## Crystals of space group Im-3 that contain antimony and their computed lattice parameter a and density

We calculated lattice parameter a and density for 7 crystals of space group Im-3 that contain antimony. The method was PET-OMat-S, and the program was UPET 0.3.1. The mean atomic mass is not a result of the calculations. It follows from the formula.

| crystal | a (Å) | density (g/cm³) | mean atomic mass (u) |
|---|---|---|---|
| NaFe4Sb12 | 9.21 | 7.3 | 100 |
| CaFe4Sb12 | 9.19 | 7.4 | 101 |
| SrFe4Sb12 | 9.20 | 7.5 | 104 |
| FeSb3 | 9.19 | 7.2 | 105 |
| BaFe4Sb12 | 9.23 | 7.7 | 107 |
| CeRu4Sb12 | 9.38 | 8.1 | 118 |
| EuRu4Sb12 | 9.39 | 8.1 | 119 |

Crystals with a larger lattice parameter a mostly have a higher density as well. The tendency does not hold for NaFe4Sb12 and CaFe4Sb12. NaFe4Sb12 has a larger lattice parameter a (9.21 Å vs. 9.19 Å). Its density is nonetheless lower (7.3 g/cm³ vs. 7.4 g/cm³). Each step down the group in CaFe4Sb12 9.19 Å, SrFe4Sb12 9.20 Å, BaFe4Sb12 9.23 Å brings a rise in the lattice parameter a.